**Elastic constant C11 and volume per atom of crystals of space group I4/mcm**

Calculated elastic constant C11 and volume per atom are tabulated for 15 crystals of space group I4/mcm. Calculations were done with SevenNet-0 in SevenNet 0.13.0.

| crystal | C11 (GPa) | volume per atom (Å³) |
|---|---|---|
| V2Co | 231.03 | 12.7 |
| CoMo2 | 308.75 | 14.2 |
| Ir3Ge | 367.04 | 14.5 |
| PdSi2 | 178.42 | 14.9 |
| Ta2Co | 274.79 | 15.6 |
| Hf2Co | 147.06 | 17.9 |
| In2Co | 97.26 | 19.1 |
| Ba3HfO5 | 89.91 | 19.4 |
| SrS2 | 65.81 | 24.4 |
| Na2Zn | 25.55 | 26.9 |
| Th2Al | 96.17 | 28.2 |
| KBa4P3O | 54.57 | 30.3 |
| KBa4Sb3O | 30.80 | 37.3 |
| KBa4Bi3O | 41.92 | 39.9 |
| Cs3MgBr5 | 10.73 | 42.7 |

A higher elastic constant C11 mostly goes with a smaller volume per atom here. The trend is not followed by Ir3Ge and V2Co. The elastic constant C11 of Ir3Ge is higher (367.04 GPa, against 231.03 GPa for V2Co), while the volume per atom of Ir3Ge, at 14.5 Å³, is larger than the 12.7 Å³ of V2Co. Another exception is given by Th2Al and SrS2. The elastic constant C11 of Th2Al is higher, at 96.17 GPa against 65.81 GPa, but its volume per atom of 28.2 Å³ is larger than that of SrS2, which is 24.4 Å³.